For 10 crystals that contain nitrogen, the table gives the shear modulus, Poisson's ratio, elastic constant C44 and basal-plane product of resistivity and mean free path as calculated in the unnamed plane-wave code at the PBEsol level.

```
crystal           shear modulus (GPa)  Poisson's ratio  C44 (GPa)  basal-plane product of resistivity and mean free path (×10⁻¹⁶ Ω m²)
LuZrN2 (R-3m)                   170.4           0.2023        183                                                                11.09
TaNbN (P3m1)                    131.4           0.2905        121                                                                10.68
Ta2MoN3 (P-62m)                 143.0           0.3124        164                                                                13.52
TaMo2C2N (P-3m1)                149.7           0.3096        138                                                                 6.23
VWN (P4/nmm)                    161.9           0.2867        116                                                                 5.85
AlMoN2 (P3m1)                    78.4           0.3445         60                                                                11.89
VW2N3 (P-6m2)                   219.6           0.2599        173                                                                 7.47
TiTaNbN3 (I4mm)                 172.6           0.2770        110                                                                 4.66
RuWN2 (P3m1)                     85.4           0.3666         58                                                                 9.91
Ta2Nb2CN (P3m1)                 126.8           0.2909        110                                                                12.31
```

The Poisson's ratio is highest for RuWN2, at 0.3666, and lowest for LuZrN2, at 0.2023. Crystals with a higher shear modulus mostly have a lower Poisson's ratio.

Ta2MoN3 and Ta2Nb2CN go against this tendency. Ta2MoN3 has the higher shear modulus (143.0 GPa against 126.8 GPa), yet its Poisson's ratio is higher: 0.3124 against 0.2909. TaMo2C2N is another exception: it has the higher shear modulus (149.7 GPa against 131.4 GPa for TaNbN), yet its Poisson's ratio is higher (0.3096 against 0.2905). LuZrN2 and TiTaNbN3 share almost the same shear modulus (170.4 GPa and 172.6 GPa). The Poisson's ratio still differs clearly, 0.2023 for LuZrN2 against 0.2770 for TiTaNbN3. The mean Poisson's ratio is 0.3222 among the 3 crystals that contain molybdenum and 0.2820 among the rest.